### Substitution energy and density of states near the Fermi level of point defects in crystals that contain carbon

The table lists substitution energy and density of states near the Fermi level for 8 point defects in crystals that contain carbon. All values were calculated with r2SCAN in GPAW 26.7.0.

```
crystal,crystal structure,defect,substitution energy (eV),DOS within 0.4 eV of the Fermi level (states/eV per atom)
Si4GeC3,Pmm2,"P-doped, cell of 32 atoms",0.726,0.139
TaVC,P-3m1,"Zr-doped, cell of 24 atoms",0.270,0.441
Ta2C,CdI2 type,"N-doped, cell of 27 atoms",-0.799,0.261
TiTaCN,R3m,"Se-doped, cell of 28 atoms",3.466,0.378
W2C,P-31m,"S-doped, cell of 27 atoms",2.225,0.439
MoSiC2,P3m1,"Al-doped, cell of 32 atoms",0.427,0.405
TiTaC2,R-3m,"Cl-doped, cell of 28 atoms",1.920,0.275
Si3Sn2C,P3m1,"Bi-doped, cell of 24 atoms",1.708,0.191
```

No clear trend links the substitution energy to the density of states near the Fermi level here. No crystal here exceeds Se-doped TiTaCN in substitution energy, at 3.466 eV. None falls below N-doped Ta2C, at −0.799 eV.

The defect energies are for neutral defects. Atoms are exchanged with the pure elements.